**Results for crystals with the rock-salt structure that contain selenium: calculated volume per atom and Fermi velocity**

Calculations with r2SCAN in GPAW 26.7.0 provided the volume per atom and Fermi velocity of 8 crystals with the rock-salt structure that contain selenium, which are presented in the following table. The mean atomic mass requires no calculation of the kind reported here, since it is fixed by the chemical formula.

| crystal | volume per atom (Å³) | mean Fermi velocity (×10⁵ m/s) | mean atomic mass (u) |
|---|---|---|---|
| LaSe | 28.43 | 7.045 | 108.94 |
| TlSe | 26.97 | 7.885 | 141.68 |
| InSe | 25.05 | 8.496 | 96.90 |
| HgSe | 23.78 | 5.963 | 139.78 |
| ScSe | 20.35 | 6.635 | 61.96 |
| GaSe | 20.32 | 9.774 | 74.35 |
| FeSe | 18.14 | 1.752 | 67.41 |
| CuSe | 16.72 | 8.305 | 71.26 |

On the whole, a higher mean atomic mass is accompanied by a larger volume per atom. CuSe and ScSe go against this tendency. CuSe has the higher mean atomic mass of the two (71.26 u against 61.96 u). Yet its volume per atom is smaller: 16.72 Å³ against 20.35 Å³.